## Computed maximum atomic spin moments in crystals that contain cobalt

Using the unnamed code with HSE03, I calculated the maximum atomic spin moments of 12 crystals that contain cobalt, as listed below. All structures had been relaxed with PBE first, and the calculations here were done on those. The mean atomic mass was not a result of the calculations but followed from the formula.

| crystal | structure | mean atomic mass (u) | max. spin moment of an atom (μB) |
|---|---|---|---|
| CoPO4 | P3_121 | 26 | 3.01 |
| Na2FeCoF6 | C2/m | 27 | 3.46 |
| AlCo2O4 | spinel | 30 | 2.92 |
| Co2SiO4 | spinel | 30 | 2.67 |
| CoO | rock salt | 37 | 2.68 |
| Co2SnO4 | Imma | 43 | 2.63 |
| CdCo3O4 | P3m1 | 44 | 2.52 |
| TaCo2O4 | Imma | 52 | 2.46 |
| Co2PtO4 | Imma | 54 | 2.61 |
| Cd2Co3Cu3N2 | P-4m2 | 62 | 1.63 |
| CoW2Si | F-43m | 114 | 1.57 |
| CoRe2Si | F-43m | 115 | 1.88 |

Na2FeCoF6 had the largest maximum atomic spin moment in the table (3.46 μB), and CoW2Si had the smallest maximum atomic spin moment (1.57 μB). The maximum atomic spin moment and the mean atomic mass tended to move in opposite directions: where the maximum atomic spin moment was larger, the mean atomic mass was mostly lower.

This did not hold for Na2FeCoF6 compared with CoPO4. With a larger maximum atomic spin moment of 3.46 μB against 3.01 μB, Na2FeCoF6 still had a higher mean atomic mass, 27 u against 26 u. Taking only the 3 crystals that contain silicon, I got a mean maximum atomic spin moment of 2.04 μB. The others gave a mean of 2.66 μB.